Effective hole mass and band gap across a set of crystals that contain sulfur

Using SIESTA 5.4.2 with LDA, I calculated the effective hole mass and band gap of 14 crystals that contain sulfur, as listed below. Before these runs, the structures had already been relaxed with rev-vdW-DF2. The mean atomic mass was derived from the formula rather than from the runs.

```json
[
  {"crystal": "WMoTe3S", "structure": "Pm", "hole mass (mₑ)": 2.447, "band gap (eV)": 0.5, "mean atomic mass (u)": 115.77},
  {"crystal": "W2Mo2Te6SeS", "structure": "Pm", "hole mass (mₑ)": 2.292, "band gap (eV)": 0.6, "mean atomic mass (u)": 119.68},
  {"crystal": "SiSn2S4", "structure": "P2_1/c", "hole mass (mₑ)": 1.319, "band gap (eV)": 1.7, "mean atomic mass (u)": 56.25},
  {"crystal": "ScGe2SbS5", "structure": "P3m1", "hole mass (mₑ)": 1.294, "band gap (eV)": 0.8, "mean atomic mass (u)": 52.48},
  {"crystal": "MoS3", "structure": "Pnma", "hole mass (mₑ)": 0.920, "band gap (eV)": 0.6, "mean atomic mass (u)": 48.03},
  {"crystal": "W4Te2Se3S3", "structure": "P3m1", "hole mass (mₑ)": 0.763, "band gap (eV)": 0.4, "mean atomic mass (u)": 110.30},
  {"crystal": "HfSnSe2S2", "structure": "P3m1", "hole mass (mₑ)": 0.567, "band gap (eV)": 0.5, "mean atomic mass (u)": 86.54},
  {"crystal": "Ge3SnSe2S2", "structure": "Pm", "hole mass (mₑ)": 0.544, "band gap (eV)": 0.7, "mean atomic mass (u)": 69.83},
  {"crystal": "GeS", "structure": "Pnma", "hole mass (mₑ)": 0.520, "band gap (eV)": 1.0, "mean atomic mass (u)": 52.34},
  {"crystal": "Ge2SeS", "structure": "P2_1/m", "hole mass (mₑ)": 0.454, "band gap (eV)": 0.9, "mean atomic mass (u)": 64.07},
  {"crystal": "Ge8Se7S", "structure": "Cm", "hole mass (mₑ)": 0.392, "band gap (eV)": 0.7, "mean atomic mass (u)": 72.87},
  {"crystal": "As4Te3S3", "structure": "Cm", "hole mass (mₑ)": 0.277, "band gap (eV)": 0.3, "mean atomic mass (u)": 77.87},
  {"crystal": "Ge2Sn2Se3S", "structure": "Pm", "hole mass (mₑ)": 0.259, "band gap (eV)": 0.5, "mean atomic mass (u)": 81.46},
  {"crystal": "Sb4Te3S3", "structure": "Cm", "hole mass (mₑ)": 0.198, "band gap (eV)": 0.5, "mean atomic mass (u)": 96.60}
]
```

Across these crystals, knowing the band gap told little about the effective hole mass. The effective hole mass ranged from 0.198 mₑ for Sb4Te3S3 up to 2.447 mₑ for WMoTe3S. The band gaps here were from LDA, which usually underestimates them compared with measurement. Some of these crystals exist only on paper, and calculations like these did not tell whether all of them can be made.